### Computed values for elemental crystals: density and volume per atom

Calculations with LDA+SOC in VASP gave the density and volume per atom of 6 elemental crystals. The table below shows the results.

| crystal | density (g/cm³) | volume per atom (Å³) |
|---|---|---|
| Ta (bcc) | 17.41 | 17.26 |
| Cr (bcc) | 7.96 | 10.84 |
| In (bcc) | 7.69 | 24.79 |
| Sc (fcc) | 3.32 | 22.48 |
| Ta (fcc) | 16.90 | 17.78 |
| Nd (bcc) | 7.61 | 31.46 |

The density and the volume per atom tend to move in opposite directions. A higher density usually goes with a smaller volume per atom. The tendency does not hold for Ta (bcc) and Cr. The density of Ta (bcc) is higher: 17.41 g/cm³ against 7.96 g/cm³. But its volume per atom is larger: 17.26 Å³ against 10.84 Å³. The higher density of Ta (bcc) compared with Cr comes from heavier atoms. The mean atomic mass is 180.9 u for Ta (bcc) and 52.0 u for Cr. This outweighs the larger volume per atom of Ta (bcc). Ta (bcc) has the highest density in the table (17.41 g/cm³). The lowest belongs to Sc (3.32 g/cm³).